The table holds calculated minimum direct gap and effective electron mass. It covers 10 crystals of three elements. The calculations used rev-vdW-DF2 in CP2K. The geometries come from an earlier relaxation with r2SCAN.

<table>
<tr><th>crystal</th><th>structure</th><th>minimum direct gap (eV)</th><th>electron mass (mₑ)</th></tr>
<tr><td>K2SiF6</td><td>Fm-3m</td><td>7.519</td><td>0.563</td></tr>
<tr><td>In2SiF6</td><td>Fm-3m</td><td>3.759</td><td>0.528</td></tr>
<tr><td>Si3SnO8</td><td>P2/m</td><td>3.033</td><td>0.413</td></tr>
<tr><td>YNbO4</td><td>P2_1</td><td>2.940</td><td>1.658</td></tr>
<tr><td>Al7As6P</td><td>R3m</td><td>2.025</td><td>0.318</td></tr>
<tr><td>ScInN2</td><td>Pmmn</td><td>1.926</td><td>0.857</td></tr>
<tr><td>Sc5BN6</td><td>P3m1</td><td>1.925</td><td>0.359</td></tr>
<tr><td>Lu2H2C</td><td>I-4m2</td><td>1.365</td><td>1.648</td></tr>
<tr><td>Y2H2C</td><td>I-4m2</td><td>1.270</td><td>1.573</td></tr>
<tr><td>Sc3InN4</td><td>C2/c</td><td>1.127</td><td>0.415</td></tr>
</table>

Of all entries, YNbO4 has the largest effective electron mass: 1.658 mₑ. At the other end is Al7As6P, with 0.318 mₑ. No consistent relation between the minimum direct gap and the effective electron mass appears in this set.